### Results for elemental crystals: volume per atom and density

Every value in the table below is a calculated one: the unnamed code was used with PBE+D3(BJ) to obtain the volume per atom and density of 7 elemental crystals.

```json
[
  {"crystal": "Au", "structure": "hcp", "volume per atom (Å³)": 17.3, "density (g/cm³)": 18.92},
  {"crystal": "Rh", "structure": "hcp", "volume per atom (Å³)": 13.7, "density (g/cm³)": 12.48},
  {"crystal": "Ag", "structure": "P6_3/mmc", "volume per atom (Å³)": 16.9, "density (g/cm³)": 10.59},
  {"crystal": "Zr", "structure": "P6_3/mmc", "volume per atom (Å³)": 22.4, "density (g/cm³)": 6.76},
  {"crystal": "Br", "structure": "Pm-3m", "volume per atom (Å³)": 30.0, "density (g/cm³)": 4.42},
  {"crystal": "Sc", "structure": "C2/m", "volume per atom (Å³)": 23.4, "density (g/cm³)": 3.19},
  {"crystal": "Ca", "structure": "Pm-3m", "volume per atom (Å³)": 40.4, "density (g/cm³)": 1.65}
]
```

As a rule, though not without exceptions, the crystals whose density is higher have a smaller volume per atom. One exception is worth pointing out: Au has a higher density than Rh (18.92 g/cm³ against 12.48 g/cm³), but its volume per atom is larger, 17.3 Å³ compared with 13.7 Å³. Although the atoms of Au take up more room than those of Rh, Au is the denser crystal. This is because its mean atomic mass is higher, 196.97 u compared with 102.91 u. Density depends only on these two quantities, so the heavier atoms more than make up for the larger volume. At one end of the range is Ca, whose volume per atom is largest in the table at 40.4 Å³, and at the other end is Rh, whose volume per atom is smallest, at 13.7 Å³.